Crystals of four elements: volume per atom and density

The data cover 15 crystals of four elements. Their volume per atom and density were computed in UPET at the PET-OMat-S level. No calculation was needed for the mean atomic mass. The formula determines it.

```
crystal,structure,volume per atom (Å³),mean atomic mass (u),density (g/cm³)
Si3Ge3SnC,Amm2,19.26,54,4.7
NaCu4SeS3,P3m1,17.71,50,4.7
Sr2VCrO6,Fm-3m,11.87,37,5.2
Sr2FeMoO6,Fm-3m,12.76,42,5.5
CaLa2FeO6,R-3,13.41,47,5.8
Cu4SiSnO8,P2/m,10.54,38,6.0
Ca2TiPtO6,C2/m,11.55,42,6.0
LiMgPdSn,P4_222,17.63,64,6.0
GaIn3AsN3,P3m1,17.68,66,6.2
Zr2TiNbN2,Amm2,14.67,59,6.6
TiCoNi2Ge4,Pm,14.56,64,7.3
TaNb3Sb2As2,Cm,19.65,107,9.0
In2CuAu2Sb,R3m,23.20,135,9.7
GaAu2Sn2Bi,P-4m2,25.58,152,9.8
ZrHfMoN3,P3m1,11.32,68,10.0
```

A larger volume per atom tends to go with a higher mean atomic mass. The rule does not hold for every pair. NaCu4SeS3 and ZrHfMoN3 form an exception. The volume per atom of NaCu4SeS3 is 17.71 Å³, against 11.32 Å³ for ZrHfMoN3. The mean atomic mass of NaCu4SeS3 is 50 u, which is lower than the 68 u of ZrHfMoN3. The largest value of the volume per atom is 25.58 Å³, for GaAu2Sn2Bi. The smallest is 10.54 Å³, for Cu4SiSnO8. A mean volume per atom of 12.03 Å³ holds for the 5 crystals that contain oxygen. The remaining crystals give a mean of 18.13 Å³.